**Crystals of three elements and their volume per atom and density**

Below are 10 crystals of three elements with their volume per atom and density. The values come from calculations with PBE, run in the unnamed code. The calculations do not give the mean atomic mass. The formula does.

```
crystal           mean atomic mass (u)  volume per atom (Å³)  density (g/cm³)
NaTi2Pt3 (P-3m1)                 117.3                  17.2           11.341
RbCu2Os (P-6m2)                  100.7                  17.8            9.380
In2TeBr4 (P6mm)                   96.7                  44.5            3.608
B2BiSb (P-4m2)                    88.1                  19.6            7.466
Ge2Sb2O (P-3m1)                   81.0                  28.4            4.736
Ga3InP2 (P6/mmm)                  64.3                  33.4            3.203
LaYN2 (P6/mmm)                    64.0                  27.5            3.858
MgPtS3 (Immm)                     63.1                  20.4            5.144
Sc3CoAs (Pm-3m)                   53.7                  24.3            3.679
BeRhS3 (P6/mmm)                   41.6                  19.5            3.548
```

Crystals with a larger volume per atom mostly have a lower density. The tendency does not hold for Ge2Sb2O and BeRhS3. The volume per atom of Ge2Sb2O is larger (28.4 Å³, against 19.5 Å³ for BeRhS3). Its density is higher (4.736 g/cm³, against 3.548 g/cm³). Ge2Sb2O is denser than BeRhS3 because its atoms are heavier on average. The mean atomic masses are 81.0 u and 41.6 u. This outweighs the larger volume per atom of Ge2Sb2O. The density is highest for NaTi2Pt3 (11.341 g/cm³) and lowest for Ga3InP2 (3.203 g/cm³). The volume per atom of B2BiSb is 19.6 Å³, that of BeRhS3 is 19.5 Å³. These are almost equal. The density, however, is 7.466 g/cm³ for B2BiSb and 3.548 g/cm³ for BeRhS3.